# Computed change in volume per atom and distance to the site's neighbours for a set of platinum-doped crystals

Here we compare 10 platinum-doped crystals in terms of their change in volume per atom and distance to the site's neighbours. The values were computed with PBEsol, using VASP 6.6.1.

```
crystal    crystal structure                      defect  change in volume (%)  mean distance to neighbours (Å)
InCuSe2                I-42d  Pt-doped, cell of 32 atoms                   0.7                             2.46
VIr                   P4/mmm  Pt-doped, cell of 32 atoms                   0.1                             2.69
Cs2PdI6                Fm-3m  Pt-doped, cell of 36 atoms                   1.3                             2.68
Mg5Au                    R32  Pt-doped, cell of 24 atoms                  -1.3                             2.97
Mg3Ni20B6              Fm-3m  Pt-doped, cell of 29 atoms                   2.0                             2.16
CuBi2                 I4/mcm  Pt-doped, cell of 24 atoms                   0.2                             2.96
VCr                CsCl type  Pt-doped, cell of 32 atoms                   1.1                             2.56
NbCu2            cubic Laves  Pt-doped, cell of 24 atoms                   1.4                             2.50
CuAu3             Cu3Au type  Pt-doped, cell of 32 atoms                   0.7                             2.85
Ir                       hcp  Pt-doped, cell of 36 atoms                   0.2                             2.74
```

The change in volume per atom is largest for Pt-doped Mg3Ni20B6 (2.0 %) and smallest for Pt-doped Mg5Au (-1.3 %). The distance to the site's neighbours and the change in volume per atom broadly run against each other: where the distance to the site's neighbours is larger, the change in volume per atom is usually smaller. The tendency breaks down for Pt-doped Cs2PdI6 and Pt-doped InCuSe2: Pt-doped Cs2PdI6 has the larger distance to the site's neighbours of the two (2.68 Å against 2.46 Å), yet its change in volume per atom (1.3 %) is larger than that of Pt-doped InCuSe2 (0.7 %). For Pt-doped CuAu3 and Pt-doped VIr, the distance to the site's neighbours values are 2.85 Å and 2.69 Å, respectively, so Pt-doped CuAu3 has the larger distance to the site's neighbours. Its change in volume per atom of 0.7 % is nevertheless larger than the 0.1 % of Pt-doped VIr, which again goes against the tendency. It is instructive to look at Pt-doped Mg5Au and Pt-doped CuBi2. Their distance to the site's neighbours hardly differs (2.97 Å, 2.96 Å), but the change in volume per atom of Pt-doped Mg5Au is -1.3 % and that of Pt-doped CuBi2 is 0.2 %.